Formation energy and maximum atomic spin moment for a set of crystals of space group C2/m

This table collects calculated formation energy and maximum atomic spin moment for 12 crystals of space group C2/m. The calculations were carried out in VASP 6.6.1 with PBE+U. The mean atomic mass in the table is not a calculated result, as it follows directly from the chemical formula.

```
crystal     mean atomic mass (u)  formation energy (eV/atom)  max. spin moment of an atom (μB)
Gd3Ga7Cu4                   86.7                       -0.45                              6.96
NiWBiO6                     60.8                       -1.64                              1.75
BaY2Cr2O7                   44.3                       -3.18                              2.88
Ba2Mn3F10                   42.0                       -3.45                              4.67
V6Ag3O13                    38.1                       -1.98                              1.53
KVMo2O8                     34.2                       -2.26                              1.84
Zr2FeCuF11                  34.1                       -3.41                              3.80
Mn4ZnNiO8                   33.7                       -1.73                              3.93
Zn2Cr3FeO8                  33.6                       -2.14                              4.29
K2Fe3SnF12                  32.9                       -2.77                              3.78
RbV4O10                     29.9                       -2.36                              0.51
KMn4O8                      29.8                       -1.95                              3.87
```

The maximum atomic spin moment is largest for Gd3Ga7Cu4, at 6.96 μB, and smallest for RbV4O10, at 0.51 μB. The maximum atomic spin moment and the mean atomic mass do not appear to be related in any obvious way here.